Below are 16 crystals of three elements. The mean nearest-neighbour distance, net spin moment per atom and density in the table come from PBEsol calculations run in the unnamed plane-wave code. Unlike the other columns, the mean atomic mass comes from the formula, not from the calculations.

\begin{tabular}{lrrrrr}
\hline
crystal & structure & mean nearest-neighbour distance (Å) & net moment per atom (μB) & mean atomic mass (u) & density (g/cm³) \\
\hline
ErTlSe2 & R-3m & 2.934 & 0.7 & 132 & 8.04 \\
CrMoBi4 & P2 & 2.789 & 0.0 & 164 & 10.77 \\
Rb2OsBr6 & Fm-3m & 2.739 & 0.2 & 93 & 5.06 \\
MnFe4Pt5 & P2/m & 2.644 & 1.7 & 125 & 15.34 \\
SmGa3Pt & I-4m2 & 2.643 & 1.2 & 111 & 9.91 \\
MnRh2Ge & Heusler & 2.595 & 1.2 & 83 & 10.28 \\
CoNiPd2 & Pmm2 & 2.504 & 0.8 & 83 & 10.82 \\
TaAl2Co3 & Cm & 2.437 & 0.1 & 69 & 9.13 \\
KNiF3 & I4/mcm & 2.162 & 0.4 & 31 & 4.01 \\
Cd3CoO4 & Pm & 2.041 & 0.0 & 58 & 6.49 \\
Zn3CuO4 & Cm & 1.951 & 0.1 & 40 & 5.76 \\
LiCo2O3 & C2/c & 1.948 & 0.5 & 29 & 5.77 \\
TaVO4 & Cmc2\_1 & 1.928 & 0.0 & 49 & 7.14 \\
V6O7F5 & Amm2 & 1.922 & 0.6 & 28 & 4.51 \\
NbFeO4 & P2/c & 1.911 & 0.8 & 35 & 5.45 \\
Fe5NiC2 & C2 & 1.876 & 1.1 & 45 & 7.86 \\
\hline
\end{tabular}

The density ranges from 4.01 g/cm³ for KNiF3 up to 15.34 g/cm³ for MnFe4Pt5. There is a tendency for the density to be higher where the mean atomic mass is higher. Rb2OsBr6 and Fe5NiC2 go against this: the mean atomic mass of Rb2OsBr6 is higher (93 u against 45 u), yet its density is lower (5.06 g/cm³ against 7.86 g/cm³). Comparing Rb2OsBr6 with Fe5NiC2, the mean atomic mass favours Rb2OsBr6, yet Fe5NiC2 is denser. The atoms of Rb2OsBr6 occupy 30.65 Å³ each, against 9.55 Å³ in Fe5NiC2, and since density is mass per atom over volume per atom, this accounts for the result. For the 6 crystals that contain oxygen, the mean density comes to 5.85 g/cm³, compared with 9.12 g/cm³ for all other entries.